## Computed transverse speed of sound, maximum zone-centre phonon frequency without LO shift and elastic constant C44 across crystals of space group Fm-3m

Table of transverse speed of sound, maximum zone-centre phonon frequency without LO shift and elastic constant C44, calculated with SevenNet-l3i5 in SevenNet 0.13.0, covering 16 crystals of space group Fm-3m. The mean atomic mass needs no calculation beyond the formula.

```
crystal      mean atomic mass (u)  transverse speed of sound (km/s)  max. phonon at Γ, no LO shift (cm⁻¹)  C44 (GPa)
K2NbSbO6                     38.9                               4.7                                   821         88
LaYAl2O6                     37.8                               4.5                                   770        141
BaSrZr2O6                    50.3                               4.0                                   813         74
SrTi2PbO6                    48.7                               3.8                                   790         93
LaAl2BiO6                    49.8                               3.8                                   748        134
Ba2HfTiO6                    59.7                               3.7                                   752         97
Ba2ZrRuO6                    56.3                               3.5                                   739         68
Ba2ScSnO6                    53.4                               3.3                                   681         62
Ba2TiTaO6                    59.9                               3.3                                   661         82
Ba2TiPbO6                    62.6                               3.3                                   687         79
Ba2ScHfO6                    59.4                               3.2                                   735         62
TiRh7                        96.0                               2.8                                   242        131
Na6Se2ClO8F                  26.6                               2.7                                   829         22
TiPd7                        99.1                               2.3                                   237         86
Y6Al2N                       66.8                               2.0                                   352         27
ZnRePb2O6                    76.2                               1.9                                   786         47
```

On the whole, crystals with a higher mean atomic mass have a lower maximum zone-centre phonon frequency without LO shift, though not without exception. Against the trend, ZnRePb2O6 has a maximum zone-centre phonon frequency without LO shift of 786 cm⁻¹, higher than the 681 cm⁻¹ of Ba2ScSnO6, even though its mean atomic mass of 76.2 u is higher than the 53.4 u of Ba2ScSnO6. Averaged over the 13 crystals that contain oxygen, the maximum zone-centre phonon frequency without LO shift is 755 cm⁻¹. The remaining crystals average 277 cm⁻¹.